Crystals that contain iodine: band gaps

Calculated band gaps of 13 crystals that contain iodine. Method LDA, program Quantum ESPRESSO. Structures were relaxed beforehand with PBE. Mean atomic mass: from the formula, not from the calculations.

| crystal | structure | mean atomic mass (u) | band gap (eV) |
|---|---|---|---|
| Cs5ICl4 | P4/mmm | 93.33 | 3.689 |
| Rb5ICl4 | P4/mmm | 69.60 | 3.483 |
| K5ICl4 | P4/mmm | 46.42 | 3.442 |
| Ba3SrI4O2 | Cm | 103.92 | 3.074 |
| Na5ICl4 | P4/mmm | 38.36 | 2.491 |
| Cs3ScI6 | Fm-3m | 120.51 | 2.337 |
| Tl5ICl4 | P4/mmm | 129.06 | 1.992 |
| SrMgI4 | R-3m | 103.25 | 1.600 |
| LiCuIBr | R3m | 69.32 | 1.027 |
| Na4IN | P-6m2 | 38.81 | 0.000 |
| BaPbPI | Pmm2 | 125.60 | 0.000 |
| Pd8PI | P-4 | 100.92 | 0.000 |
| Pd16SbPI2 | I-4 | 105.46 | 0.000 |

Band gap rises steadily along Na5ICl4 2.491 eV, K5ICl4 3.442 eV, Rb5ICl4 3.483 eV, Cs5ICl4 3.689 eV, where one element moves down its group. No clear link between band gap and mean atomic mass appears here. Mean band gap: 0.000 eV for the 3 crystals that contain phosphorus, 2.313 eV for the rest.